# Point defects in crystals that contain oxygen: change in volume per atom, gap between filled and empty levels and distance to the site's neighbours

For 15 point defects in crystals that contain oxygen, I calculated the change in volume per atom, gap between filled and empty levels and distance to the site's neighbours with r2SCAN in the unnamed code. The results are in the table below.

| crystal | crystal structure | defect | change in volume (%) | gap between filled and empty levels (eV) | mean distance to neighbours (Å) |
|---|---|---|---|---|---|
| BaTiO3 | R3m | H-doped, cell of 35 atoms | -1.51 | 0.000 | 2.183 |
| LaNbO4 | I4_1/a | Hf-doped, cell of 48 atoms | 0.09 | 0.000 | 1.977 |
| Al2Ga2GeO8 | C2/m | Cl-doped, cell of 26 atoms | 4.44 | 0.000 | 2.501 |
| Si2N2O | Cmc2_1 | Cd-doped, cell of 40 atoms | 2.40 | 0.165 | 2.118 |
| TiAl2O5 | Cmcm | Zn-doped, cell of 48 atoms | 1.25 | 0.318 | 2.030 |
| TaInO4 | P2/c | 6.25% P | 5.31 | 1.043 | 2.435 |
| CaFe2Si4O12 | C2 | N-doped, cell of 38 atoms | -0.33 | 1.062 | 1.724 |
| HfO2 | P4_2/nmc | Fe-doped, cell of 48 atoms | 0.75 | 1.150 | 1.805 |
| Sc2O3 | C2/m | N-doped, cell of 30 atoms | 0.65 | 1.260 | 2.178 |
| LiTaO3 | R3c | Ag-doped, cell of 70 atoms | -0.28 | 1.339 | 2.013 |
| MgO2 | Pa-3 | Bi-doped, cell of 48 atoms | 3.95 | 1.694 | 2.344 |
| BaLa2PdO5 | P4/mbm | Se-doped, cell of 36 atoms | 4.05 | 2.377 | 2.305 |
| Al4CO4 | Cmc2_1 | 6.25% S | 2.26 | 2.562 | 2.197 |
| NbInO4 | P2/c | S-doped, cell of 24 atoms | 4.75 | 2.936 | 2.390 |
| La2Ti2O7 | Fd-3m | Sn-doped, cell of 44 atoms | 1.10 | 3.405 | 2.073 |

At 2.501 Å, the distance to the site's neighbours of Cl-doped Al2Ga2GeO8 is the largest in the table. That of N-doped CaFe2Si4O12, at 1.724 Å, is the smallest. The change in volume per atom and the distance to the site's neighbours tend to rise together: crystals with a larger change in volume per atom mostly show a larger distance to the site's neighbours. An exception can be seen in Fe-doped HfO2, whose change in volume per atom (0.75 %) is larger than that of H-doped BaTiO3 (-1.51 %), while its distance to the site's neighbours (1.805 Å) is smaller than that of H-doped BaTiO3 (2.183 Å). The tendency does not hold for Zn-doped TiAl2O5 and N-doped Sc2O3 either. Of these two, Zn-doped TiAl2O5 has the larger change in volume per atom (1.25 % versus 0.65 %), and yet its distance to the site's neighbours of 2.030 Å is smaller than that of N-doped Sc2O3, which is 2.178 Å.